Calculations with SevenNet-0, carried out in SevenNet, provide the volume per atom, longitudinal speed of sound and Poisson's ratio of the 12 crystals that contain selenium listed below.

| crystal | structure | volume per atom (Å³) | longitudinal speed of sound (km/s) | Poisson's ratio |
|---|---|---|---|---|
| Mg3ZnSe4 | Cmmm | 20.62 | 4.803 | 0.3172 |
| Mg5Se2S3 | Cm | 24.60 | 5.491 | 0.3277 |
| CdPbSe2 | R-3m | 26.71 | 3.294 | 0.3337 |
| Cd2TeSe | P4/mmm | 26.52 | 3.438 | 0.3385 |
| Zn3HgSe2S2 | P3m1 | 23.60 | 3.886 | 0.3391 |
| MgZn2CdSe4 | Cm | 26.00 | 3.987 | 0.3392 |
| LiMn2Se4 | spinel | 21.50 | 3.150 | 0.3439 |
| MgCd4HgSe4S2 | Cm | 28.36 | 3.554 | 0.3601 |
| Cd4TeSeS2 | Amm2 | 29.53 | 3.428 | 0.3653 |
| Cd4TeSeS2 | P1 | 29.47 | 3.361 | 0.3722 |
| Cd2TeSe | P3m1 | 33.14 | 2.997 | 0.3829 |
| Cd6SeS5 | P3m1 | 26.85 | 3.702 | 0.3859 |

As a rule, though not without exceptions, the crystals with the larger volume per atom are also those with the higher Poisson's ratio. The tendency is not followed by CdPbSe2 and LiMn2Se4. Here CdPbSe2 has the larger volume per atom, 26.71 Å³ compared with 21.50 Å³, while its Poisson's ratio of 0.3337 is lower than the value of 0.3439 for LiMn2Se4. The 8 crystals that contain cadmium have a mean Poisson's ratio of 0.3597, compared with 0.3320 for the remaining crystals. It should be kept in mind that these calculations do not show whether every crystal listed can be made. Some are known only on paper.